# Crystals of four elements: volume per atom and formation energy

Using the unnamed code with PBE, volume per atom and formation energy were computed for 11 crystals of four elements, and these values make up the table below.

```
crystal               volume per atom (Å³)  formation energy (eV/atom)
ZnSnSbP (I2_12_12_1)                27.665                       -0.08
NaScBi2As2 (Pmm2)                   26.327                       -0.39
Al3Ga2Sb2As3 (R3m)                  26.126                       -0.29
ZnGaCuSb2 (Pmmm)                    22.050                        0.19
RhBiSO2 (P4mm)                      16.465                       -0.62
LiPb2BiO6 (P4/mmm)                  15.349                       -0.77
AlAuSb4O12 (P2/m)                   12.450                       -1.22
ScAlIn2N4 (C2)                      11.615                       -0.46
Zr2HfTa3N6 (Pmm2)                   11.346                       -1.27
HfSi2SnO8 (I-4m2)                   11.058                       -2.59
TiZnNiO4 (Imma)                     10.828                       -1.90
```

Next, set formation energy against volume per atom. On the whole, the crystals with a higher formation energy are those with a larger volume per atom. Compare ZnGaCuSb2 with NaScBi2As2. With 0.19 eV/atom against -0.39 eV/atom, ZnGaCuSb2 has the higher formation energy, and still its volume per atom is smaller: 22.050 Å³ against 26.327 Å³. Averaged over the 5 crystals that contain oxygen, the formation energy comes to -1.42 eV/atom, compared with -0.38 eV/atom for the rest.

Volumes from PBE are usually slightly larger than measured ones, which makes the densities slightly too low.